The table gives formation energy, degree of spin polarisation near the Fermi level, density and volume per atom for 6 crystals that contain platinum, calculated with optB86b-vdW in VASP.

| crystal | formation energy (eV/atom) | degree of spin polarisation (%) | density (g/cm³) | volume per atom (Å³) |
|---|---|---|---|---|
| MnNiPdPt (Pmmm) | -0.204 | 0.29 | 12.719 | 13.55 |
| MnFePt6 (P4/mmm) | -0.250 | 2.70 | 17.984 | 14.79 |
| FeNiPdPt (Pmmm) | -0.122 | 59.60 | 12.943 | 13.34 |
| FeCo2Pt (P2/m) | -0.033 | 61.04 | 12.472 | 12.28 |
| CoPt (WC type) | -0.015 | 64.30 | 15.786 | 13.36 |
| CoNiPdPt (Pmmm) | -0.009 | 71.06 | 13.338 | 13.05 |

The degree of spin polarisation near the Fermi level is highest for CoNiPdPt and lowest for MnNiPdPt. As a rule, though not in every case, the crystals with a higher degree of spin polarisation near the Fermi level also have a higher formation energy. An exception is MnFePt6. Its degree of spin polarisation near the Fermi level, 2.70 %, is higher than that of MnNiPdPt, 0.29 %, but its formation energy, -0.250 eV/atom, is lower than the -0.204 eV/atom of MnNiPdPt. Averaged over the 3 crystals that contain cobalt, the degree of spin polarisation near the Fermi level is 65.47 %, against 20.86 % for the rest.